### Calculated density of states near the Fermi level and change in volume per atom of indium-doped crystals that contain silicon

For 11 indium-doped crystals that contain silicon, the table gives density of states near the Fermi level and change in volume per atom as calculated with PBEsol in VASP.

| crystal | crystal structure | defect | DOS within 0.4 eV of the Fermi level (states/eV per atom) | change in volume (%) |
|---|---|---|---|---|
| ScVSi2S2 | P4mm | In-doped, cell of 24 atoms | 0.47 | 3.26 |
| CoSi2 | fluorite | In-doped, cell of 24 atoms | 0.39 | 3.38 |
| PdPt2IrSi4 | Pm | In-doped, cell of 32 atoms | 0.22 | 1.71 |
| Si3Sn2C | P3m1 | In-doped, cell of 24 atoms | 0.23 | 1.25 |
| WSi2 | Immm | In-doped, −0.5% biaxial strain in the (100) plane, cell of 27 atoms | 0.17 | 1.30 |
| SrAl2Si2 | P-3m1 | In-doped, cell of 30 atoms | 0.22 | 1.89 |
| NiPtSi | P-62m | In-doped, cell of 27 atoms | 0.38 | 2.45 |
| CdSiTeC | R3m | In-doped, cell of 28 atoms | 0.20 | 0.13 |
| NbSiC2 | R3m | In-doped, cell of 28 atoms | 0.37 | 3.00 |
| RuSi | CsCl type | In-doped, cell of 32 atoms | 0.16 | 1.84 |
| Mo5SiB2 | I4/mcm | In-doped, cell of 32 atoms | 0.62 | 2.23 |

In most cases, the crystals with the larger change in volume per atom also have the higher density of states near the Fermi level. Against this tendency, In-doped RuSi has a larger change in volume per atom than In-doped Si3Sn2C (1.84 % against 1.25 %) and yet a lower density of states near the Fermi level (0.16 states/eV per atom against 0.23 states/eV per atom). In-doped CoSi2 is a further exception: its change in volume per atom is larger than that of In-doped Mo5SiB2 (3.38 % against 2.23 %), yet its density of states near the Fermi level is lower (0.39 states/eV per atom against 0.62 states/eV per atom). In-doped Mo5SiB2 has the highest density of states near the Fermi level, 0.62 states/eV per atom, and In-doped RuSi the lowest, 0.16 states/eV per atom.